Below, the formation energy and volume per atom of 8 crystals of three elements are shown. These values were obtained from PBE+D3(BJ) calculations in VASP. The mean atomic mass is not a result of the calculations. It follows from the formula.

| crystal | structure | formation energy (eV/atom) | mean atomic mass (u) | volume per atom (Å³) |
|---|---|---|---|---|
| HfPt3Se8 | P2/m | −0.5660 | 116 | 21.485 |
| BiClO | Pnma | −1.3142 | 87 | 19.383 |
| TiSn3Se8 | P2/m | −0.4990 | 86 | 24.352 |
| Mo2PSe2 | R-3m | −0.2875 | 76 | 18.165 |
| Cd3Sn5O8 | Imm2 | −1.1174 | 66 | 17.197 |
| CuSn5O6 | P4mm | −1.1932 | 63 | 16.731 |
| ZnPbF6 | P4/mmm | −1.8498 | 48 | 18.447 |
| ZnS3N | C2/m | 0.0650 | 35 | 16.814 |

At the top of the range in volume per atom stands TiSn3Se8, with 24.352 Å³. At the bottom stands CuSn5O6, with 16.731 Å³. In most cases, a larger volume per atom goes with a higher mean atomic mass. Exceptions may occur. Against this tendency, the mean atomic mass of ZnPbF6 (48 u) is lower than that of Cd3Sn5O8 (66 u), although ZnPbF6 has a larger volume per atom (18.447 Å³ against 17.197 Å³).